Listed below are 6 crystals that contain selenium with their effective electron mass, minimum direct gap, Poisson's ratio and maximum zone-centre phonon frequency without LO shift, as obtained from vdW-DF-cx calculations in SIESTA.

```json
[
  {"crystal": "ZnPbSeS", "structure": "R3m", "electron mass (mₑ)": 0.49, "minimum direct gap (eV)": 1.53, "Poisson's ratio": 0.3333, "max. phonon at Γ, no LO shift (cm⁻¹)": 222},
  {"crystal": "Sc2GaInSe6", "structure": "R3", "electron mass (mₑ)": 0.25, "minimum direct gap (eV)": 1.06, "Poisson's ratio": 0.3549, "max. phonon at Γ, no LO shift (cm⁻¹)": 248},
  {"crystal": "OsSnSe", "structure": "Pmn2_1", "electron mass (mₑ)": 0.73, "minimum direct gap (eV)": 0.81, "Poisson's ratio": 0.2333, "max. phonon at Γ, no LO shift (cm⁻¹)": 270},
  {"crystal": "AlCdSbSe", "structure": "R3m", "electron mass (mₑ)": 0.08, "minimum direct gap (eV)": 0.53, "Poisson's ratio": 0.3195, "max. phonon at Γ, no LO shift (cm⁻¹)": 338},
  {"crystal": "MgZn4Se2S3", "structure": "R3m", "electron mass (mₑ)": 0.15, "minimum direct gap (eV)": 1.75, "Poisson's ratio": 0.3335, "max. phonon at Γ, no LO shift (cm⁻¹)": 365},
  {"crystal": "Al3CuP2Se2", "structure": "P-4m2", "electron mass (mₑ)": 0.40, "minimum direct gap (eV)": 0.97, "Poisson's ratio": 0.3087, "max. phonon at Γ, no LO shift (cm⁻¹)": 449}
]
```

The highest Poisson's ratio in the table belongs to Sc2GaInSe6 (0.3549), the lowest Poisson's ratio to OsSnSe (0.2333). Crystals with a larger minimum direct gap tend to have a higher Poisson's ratio. An exception is ZnPbSeS: its minimum direct gap is larger than that of Sc2GaInSe6 (1.53 eV against 1.06 eV), but its Poisson's ratio is lower (0.3333 against 0.3549).